**Crystals that contain zinc, calculated density and mean nearest-neighbour distance**

The table lists the density and mean nearest-neighbour distance of 13 crystals that contain zinc, calculated with B1WC in VASP. Mean atomic mass comes from the formula alone, not from the calculations.

```
crystal,density (g/cm³),mean nearest-neighbour distance (Å),mean atomic mass (u)
ZnCd3TeSe2S (Amm2),5.543,2.55,90
Mg3ZnTeSe2S (Amm2),3.703,2.51,57
ZrZnN2 (P3m1),6.368,2.03,46
ZnCd5O6 (P31m),6.573,2.09,60
ZnCdO2 (Cm),6.366,2.01,52
ZnCdSn2O6 (R3),7.253,2.05,51
ZnO (wurtzite),5.776,1.96,41
Zn2CdO3 (Cmc2_1),6.215,2.00,49
ZnHg3TeSe2S (Amm2),7.464,2.56,123
ZnSnO3 (R3c),6.948,2.00,46
HgZnTe2 (P3m1),7.014,2.68,130
HfZnN2 (P3m1),9.592,2.02,68
TiZnN2 (P3m1),5.663,1.97,35
```

Of all entries, HgZnTe2 has the largest mean nearest-neighbour distance, at 2.68 Å, and ZnO the smallest, at 1.96 Å. On the whole, sorting by mean nearest-neighbour distance also sorts by mean atomic mass, with some departures.

An exception: Mg3ZnTeSe2S, with mean nearest-neighbour distance 2.51 Å, has a mean atomic mass of 57 u, while HfZnN2, with mean nearest-neighbour distance 2.02 Å, has 68 u. So Mg3ZnTeSe2S has the larger mean nearest-neighbour distance, but its mean atomic mass is lower. The trend fails for ZrZnN2 and ZnCdO2 as well: although ZrZnN2 has the larger mean nearest-neighbour distance of the two (2.03 Å, compared with 2.01 Å for ZnCdO2), its mean atomic mass of 46 u is lower than the 52 u of ZnCdO2. In the series TiZnN2 1.97 Å, ZrZnN2 2.03 Å, HfZnN2 2.02 Å, the mean nearest-neighbour distance shows no steady trend down the group. Caution: not every crystal here is known to be makeable, and some exist only on paper.